**Computed mean nearest-neighbour distance and surface energy for a set of films that contain phosphorus**

The following table reports the mean nearest-neighbour distance and surface energy of 11 films that contain phosphorus. All values were computed at the MACE-MPA-0 level with MACE.

| crystal | crystal structure | film | mean nearest-neighbour distance (Å) | surface energy (J/m²) |
|---|---|---|---|---|
| InBP2(11-20) | P3m1 | 5.5 Å | 2.076 | 0.02 |
| Ga5As3P2(11-20) | R3m | 3.9 Å | 2.379 | 0.57 |
| BaNaP(10-10) | P-62m | 6.8 Å | 3.005 | 0.59 |
| ScP(001) | rock salt | 8.0 Å | 2.614 | 0.88 |
| CuP2(001) | P2_1/c | 10.5 Å | 2.205 | 0.88 |
| AlB2PN2(100) | Imm2 | 4.0 Å | 1.656 | 0.90 |
| Al2Ga2PN3(11-20) | P3m1 | 8.3 Å | 1.944 | 0.98 |
| ThNi2P2(100) | P4/nmm | 10.2 Å | 2.397 | 1.16 |
| LuCoCuP2(100) | I-4m2 | 5.6 Å | 2.346 | 1.35 |
| YRu2P2(100) | I4/mmm | 6.0 Å | 2.443 | 1.67 |
| CrP(001) | Pnma | 8.9 Å | 2.312 | 1.97 |

A comparison of the surface energy with the mean nearest-neighbour distance reveals no clear trend for the crystals listed.